**Effective hole mass and effective electron mass in crystals that contain zinc**

The effective hole mass and effective electron mass of 11 crystals that contain zinc were calculated with PBE in GPAW and are tabulated below. The calculations use structures relaxed earlier with r2SCAN. The mean atomic mass is not a calculated result but follows from the chemical formula.

| crystal | structure | hole mass (mₑ) | electron mass (mₑ) | mean atomic mass (u) |
|---|---|---|---|---|
| Zn4HgTe5 | I-4 | 0.15 | 0.06 | 110 |
| Zn3TeSe2 | P6_3mc | 0.24 | 0.09 | 80 |
| Zn12Te10SeS | P1 | 0.23 | 0.09 | 90 |
| Mg3Zn5Te8 | Pm | 0.29 | 0.12 | 89 |
| Mg3Zn5Te8 | Pmm2 | 0.26 | 0.12 | 89 |
| Zn2Cd9HgS12 | Cm | 0.34 | 0.12 | 72 |
| ZnS | P6_3mc | 0.40 | 0.18 | 49 |
| ZnPb2Te2Se | P3m1 | 0.55 | 0.19 | 136 |
| Mg3Zn2BeCd2S8 | Cmm2 | 0.60 | 0.22 | 43 |
| Zn3Al2S6 | R3 | 1.22 | 0.23 | 40 |
| Zn2CdSnTe2Se2 | Cmm2 | 0.61 | 0.41 | 97 |

A larger effective electron mass tends to go with a larger effective hole mass. Although the effective electron mass of Zn2CdSnTe2Se2 is larger than that of Zn3Al2S6 (0.41 mₑ against 0.23 mₑ), its effective hole mass is smaller (0.61 mₑ against 1.22 mₑ). Crystals that contain tellurium, 7 in number, average an effective hole mass of 0.33 mₑ, the others 0.64 mₑ.